**Table of mean nearest-neighbour distance and formation energy for crystals of space group Cm**

For 16 crystals of space group Cm, the mean nearest-neighbour distance and formation energy were calculated with WC in SIESTA 5.4.2 and are given in the table. The formula alone determines the mean atomic mass given in the table.

| crystal | mean nearest-neighbour distance (Å) | formation energy (eV/atom) | mean atomic mass (u) |
|---|---|---|---|
| Mg3Cd3Se2S4 | 2.657 | -1.06 | 58.03 |
| KMg2ScF8 | 2.018 | -3.54 | 23.72 |
| MgZnO2 | 1.977 | -2.12 | 30.42 |
| Ga5InSb3P3 | 2.480 | -0.19 | 76.80 |
| GaInAsP | 2.455 | -0.25 | 72.61 |
| Zn3CdSe4 | 2.484 | -0.58 | 78.05 |
| Zn5SeS4 | 2.344 | -0.78 | 53.41 |
| HfTi5C3N3 | 2.114 | -1.61 | 41.32 |
| Hg7Te5SeS | 2.686 | -0.18 | 153.80 |
| Si5Ge6Pb | 2.431 | 0.10 | 65.28 |
| Cd7Te5SeS | 2.680 | -0.34 | 109.71 |
| Mg4In8Sb3As | 2.919 | -0.09 | 91.00 |
| SiGe2Sn | 2.474 | 0.05 | 73.01 |
| GaCd2CuTe4 | 2.663 | -0.21 | 108.56 |
| Ge3TeSeS | 2.648 | -0.24 | 76.09 |
| Sn2Sb2Se5 | 2.810 | -0.33 | 97.31 |

The tendency is clear but not strict: a higher mean atomic mass usually means a larger mean nearest-neighbour distance. An exception: Ga5InSb3P3, with mean atomic mass 76.80 u, has a mean nearest-neighbour distance of 2.480 Å, while Mg3Cd3Se2S4, with mean atomic mass 58.03 u, has 2.657 Å. So Ga5InSb3P3 has the higher mean atomic mass, but its mean nearest-neighbour distance is smaller. Cd7Te5SeS and Mg4In8Sb3As also break the trend. Cd7Te5SeS has the higher mean atomic mass, 109.71 u against 91.00 u, yet its mean nearest-neighbour distance is smaller than that of Mg4In8Sb3As, 2.680 Å against 2.919 Å. Of all entries, Mg4In8Sb3As has the largest mean nearest-neighbour distance, at 2.919 Å, and MgZnO2 the smallest, at 1.977 Å.